Here I collect 7 zirconium-doped crystals that contain oxygen and give their substitution energy and gap between filled and empty levels, each calculated with PBEsol using Quantum ESPRESSO 7.5.

```
crystal,crystal structure,defect,substitution energy (eV),gap between filled and empty levels (eV)
Hf3TiO8,I-42m,"Zr-doped, cell of 24 atoms",0.30,3.41
Ba2HfTiO6,Fm-3m,"Zr-doped, cell of 40 atoms",0.40,2.44
SrTiO3,I4/mcm,"Zr-doped, cell of 40 atoms",-0.31,2.21
BaSnO3,cubic perovskite,"Zr-doped, cell of 35 atoms",-5.83,1.68
LiPb2BiO6,R3,"Zr-doped, cell of 30 atoms",-7.63,1.00
ScTaO4,I4_1md,"Zr-doped, cell of 36 atoms",1.07,0.00
GaIn3O6,R3,"Zr-doped, cell of 40 atoms",-4.17,0.00
```

If I take the 3 crystals that contain titanium, their gaps between filled and empty levels average 2.69 eV. For the rest of the table the average is 0.67 eV. If I sort the crystals by substitution energy, the gaps between filled and empty levels show no clear pattern along the list.